# Crystals that contain carbon: Debye temperature, minimum optical phonon frequency and density

The table holds calculated Debye temperature, minimum optical phonon frequency and density. It covers 9 crystals that contain carbon. The method is PET-OMAD-S, and the program is UPET.

| crystal | elastic Debye temperature (K) | min. optical phonon at Γ (cm⁻¹) | density (g/cm³) |
|---|---|---|---|
| HfTaC2 (Cm) | 510 | 123 | 13.8 |
| WMoC (Pmn2_1) | 463 | 122 | 13.2 |
| LuZnAlC2 (P-4m2) | 442 | 111 | 7.0 |
| SrHfB4C4 (P4/m) | 703 | 109 | 6.0 |
| HfSi7C8 (Pm) | 769 | 89 | 4.4 |
| Si4Ge3SnC2 (Cm) | 469 | 87 | 4.5 |
| Lu3TlC (Pm-3m) | 281 | 79 | 11.7 |
| TaSi2Ge2C (Cm) | 286 | 63 | 6.5 |
| Ca4CCl4 (I4/mmm) | 383 | 48 | 2.8 |

The minimum optical phonon frequencies mostly follow the densities. A crystal with a higher density usually has a higher minimum optical phonon frequency. Lu3TlC and SrHfB4C4 are one exception to this. The density of Lu3TlC is higher (11.7 g/cm³ against 6.0 g/cm³). Its minimum optical phonon frequency is lower (79 cm⁻¹ against 109 cm⁻¹). The minimum optical phonon frequency ranges from 48 cm⁻¹ for Ca4CCl4 to 123 cm⁻¹ for HfTaC2.